# Elastic constant C12 and Young's modulus of crystals that contain nitrogen

Here are the calculated elastic constant C12 and Young's modulus of 7 crystals that contain nitrogen. Method: LDA, run in VASP.

| crystal | structure | C12 (GPa) | Young's modulus (GPa) |
|---|---|---|---|
| NbN | rock salt | 151 | 377.0 |
| YScGaN3 | P3m1 | 150 | 233.3 |
| Ti4C3N | Pm-3m | 131 | 520.7 |
| Al4PN3 | P-43m | 127 | 218.0 |
| Ga4PN3 | P-43m | 121 | 216.5 |
| In4PN3 | P-43m | 100 | 116.9 |
| NaNO3 | R-3c | 33 | 45.7 |

A higher Young's modulus tends to go with a higher elastic constant C12. The trend fails for Ti4C3N and NbN. Ti4C3N has the higher Young's modulus of the two, 520.7 GPa against 377.0 GPa. Still, its elastic constant C12 is lower, at 131 GPa against 151 GPa.